## Results for crystals of space group I4/mmm: c-axis Drude plasma energy and formation energy

Each row of the table is one of 11 crystals of space group I4/mmm. The columns give the c-axis Drude plasma energy and formation energy. All entries were obtained with PBEsol in the unnamed code.

| crystal | c-axis Drude plasma energy (eV) | formation energy (eV/atom) |
|---|---|---|
| Ti3CN2 | 5.16 | -1.62 |
| ZrCo2Si2 | 5.56 | -0.89 |
| Hf2Pd | 4.61 | -0.52 |
| ZrV2C3 | 5.07 | -0.47 |
| InCuPd2 | 8.45 | -0.42 |
| TiNbAl2 | 5.11 | -0.39 |
| SrAl4 | 2.74 | -0.22 |
| Zr2Ag | 4.54 | -0.12 |
| CuPt3 | 4.38 | -0.07 |
| WGe2 | 4.16 | -0.03 |
| NiAgRu2 | 4.44 | 0.50 |

Where the formation energy is higher, the c-axis Drude plasma energy is mostly lower. NiAgRu2 and SrAl4 go against this tendency. NiAgRu2 has the higher formation energy, 0.50 eV/atom against -0.22 eV/atom. Yet its c-axis Drude plasma energy is higher, 4.44 eV against 2.74 eV. The highest c-axis Drude plasma energy in the table belongs to InCuPd2, with 8.45 eV. The lowest belongs to SrAl4, with 2.74 eV.